Here you will find calculated values of the densities of states near the Fermi level for 15 crystals that contain nitrogen. The calculations were done with LDA in Elk 10.4.9. All crystal structures in this set come from an earlier relaxation with r2SCAN. The mean atomic mass depends only on the formula and is listed for reference, not as a calculated result.

| crystal | structure | mean atomic mass (u) | DOS within 0.2 eV of the Fermi level (states/eV per atom) |
|---|---|---|---|
| Al3WN2 | Imm2 | 49 | 0.44 |
| TiN | R3m | 31 | 0.21 |
| Ta4WN5 | P-6m2 | 98 | 0.25 |
| Hf2N | CdI2 type | 124 | 0.84 |
| Hf2NbMoN4 | P-6m2 | 75 | 0.42 |
| Zr2Hf2CN3 | R-3m | 74 | 0.30 |
| Ti4VN5 | R-3m | 31 | 0.46 |
| CeN | rock salt | 77 | 1.39 |
| MoN | WC type | 55 | 0.55 |
| RbWN2F | P4/mmm | 63 | 0.34 |
| HfN | zinc blende | 96 | 0.32 |
| ZrTiN2 | P-6m2 | 42 | 0.29 |
| Zr2TaN3 | I4/mmm | 68 | 0.36 |
| WMo3N2 | Imm2 | 83 | 0.54 |
| HfN | rock salt | 96 | 0.30 |

In this table, the density of states near the Fermi level and the mean atomic mass show no clear relation to each other. Of all crystals in the table, CeN has the highest density of states near the Fermi level (1.39 states/eV per atom) and TiN the lowest (0.21 states/eV per atom).